## Computed formation energy, mean nearest-neighbour distance and density for crystals that contain cadmium

Calculations with SevenNet-l3i5 in SevenNet have now been completed for 13 crystals that contain cadmium, and the table presents the resulting formation energy, mean nearest-neighbour distance and density.

| crystal | formation energy (eV/atom) | mean nearest-neighbour distance (Å) | density (g/cm³) |
|---|---|---|---|
| CdFe2Ru (Heusler) | 0.34 | 2.674 | 9.2 |
| Lu2CdSiO6 (R-3) | -2.74 | 1.946 | 8.2 |
| Cd3Te2Se (P-3m1) | -0.34 | 2.976 | 6.9 |
| MgCd7O8 (Cm) | -1.20 | 2.155 | 5.9 |
| Zn2CdO3 (Cm) | -1.26 | 2.034 | 5.8 |
| MgCd4O5 (P6_3mc) | -1.30 | 2.156 | 5.7 |
| Mg2ZnCdO4 (C2/m) | -1.89 | 2.143 | 5.6 |
| Cd3PbTe2Se2 (Pm) | -0.48 | 2.786 | 5.6 |
| Zn3CdO4 (Amm2) | -1.28 | 2.015 | 5.5 |
| Ga2CdO4 (Cc) | -1.56 | 1.915 | 5.4 |
| MgCd2Se3 (P3m1) | -0.83 | 2.649 | 4.6 |
| MgCdTe2 (P3m1) | -0.67 | 2.835 | 4.6 |
| Sc2CdO4 (I-4) | -2.59 | 2.033 | 3.6 |

The formation energy ranges from -2.74 eV/atom for Lu2CdSiO6 to 0.34 eV/atom for CdFe2Ru. In general, the higher the formation energy, the larger the mean nearest-neighbour distance, with some exceptions. The comparison of Zn3CdO4 with Mg2ZnCdO4 runs against this tendency. Although the formation energy of Zn3CdO4 is higher, at -1.28 eV/atom compared with -1.89 eV/atom, its mean nearest-neighbour distance of 2.015 Å is smaller than the 2.143 Å of Mg2ZnCdO4. Likewise, CdFe2Ru has a higher formation energy than MgCdTe2 (0.34 eV/atom and -0.67 eV/atom, respectively), while the mean nearest-neighbour distance of CdFe2Ru, 2.674 Å, is smaller than the value of 2.835 Å found for MgCdTe2. Taking separately the 8 crystals that contain oxygen, one obtains a mean formation energy of -1.73 eV/atom. The other crystals give a mean of -0.40 eV/atom.